The table below lists the band gap and electron affinity of 10 films with (100) faces, calculated with r2SCAN in VASP 6.6.1.

| crystal | crystal structure | film | band gap (eV) | electron affinity (eV) |
|---|---|---|---|---|
| SiGe4(100) | C2/m | 5.7 Å, H-capped | 2.0 | 3.101 |
| MgTaNbO6(100) | P-42_1m | 4.7 Å | 3.5 | 4.782 |
| Ca4P2O(100) | I4/mmm | 11.3 Å | 0.4 | 2.524 |
| SrCaTi2O6(100) | I-42m | 10.8 Å | 3.0 | 3.544 |
| B3P2N(100) | Imm2 | 7.5 Å | 1.2 | 4.584 |
| SiGeO4(100) | Cmmm | 6.1 Å | 4.0 | 4.569 |
| Si5C(100) | I-4m2 | 3.6 Å, H-capped | 1.2 | 3.321 |
| CuSbS2(100) | Pnma | 9.0 Å | 0.4 | 4.736 |
| ScIn2N3(100) | Cmc2_1 | 16.0 Å | 1.5 | 4.078 |
| Si3Ge(100) | Pmn2_1 | 7.8 Å, H-capped | 2.0 | 2.998 |

A mean band gap of 2.7 eV was found for the 4 crystals that contain oxygen, compared with 1.4 eV for the remainder. No clear relation between the band gap and the electron affinity was found in this table.